Computed distance to the site's neighbours and change in volume per atom for iron-doped crystals that contain cobalt

With MACE-MPA-0 in MACE 0.3.16, the distance to the site's neighbours and change in volume per atom were calculated for 11 iron-doped crystals that contain cobalt, and the table collects the results.

| crystal | crystal structure | defect | mean distance to neighbours (Å) | change in volume (%) |
|---|---|---|---|---|
| CoNiSn4 | P4/mmm | Fe-doped, cell of 24 atoms | 2.701 | −0.351 |
| V6CoIr | Pm-3 | Fe-doped, cell of 32 atoms | 2.631 | −0.189 |
| CoPtSiGe | Pmc2_1 | Fe-doped, cell of 32 atoms | 2.577 | 0.177 |
| GaCo | CsCl type | Fe-doped, cell of 32 atoms | 2.494 | 0.034 |
| Co5Ni4 | I4/mmm | Fe-doped, cell of 27 atoms | 2.491 | 0.279 |
| Al3CoNiCu | Amm2 | Fe-doped, cell of 24 atoms | 2.470 | −0.362 |
| TaCo2 | cubic Laves | Fe-doped, cell of 24 atoms | 2.381 | 0.276 |
| Co23B6 | Fm-3m | Fe-doped, cell of 29 atoms | 2.371 | 0.184 |
| CoNiSi4 | Pmmn | Fe-doped, cell of 24 atoms | 2.328 | 0.102 |
| CoNi3O4 | Cmmm | Fe-doped, cell of 32 atoms | 2.166 | 0.359 |
| CoPdO2 | R-3m | Fe-doped, cell of 28 atoms | 2.026 | 1.787 |

The distance to the site's neighbours ranges from 2.026 Å for Fe-doped CoPdO2 to 2.701 Å for Fe-doped CoNiSn4. A larger change in volume per atom mostly goes with a smaller distance to the site's neighbours. An exception is Fe-doped Co5Ni4: its change in volume per atom is larger than that of Fe-doped CoNiSi4 (0.279 % against 0.102 %), yet its distance to the site's neighbours is larger (2.491 Å against 2.328 Å).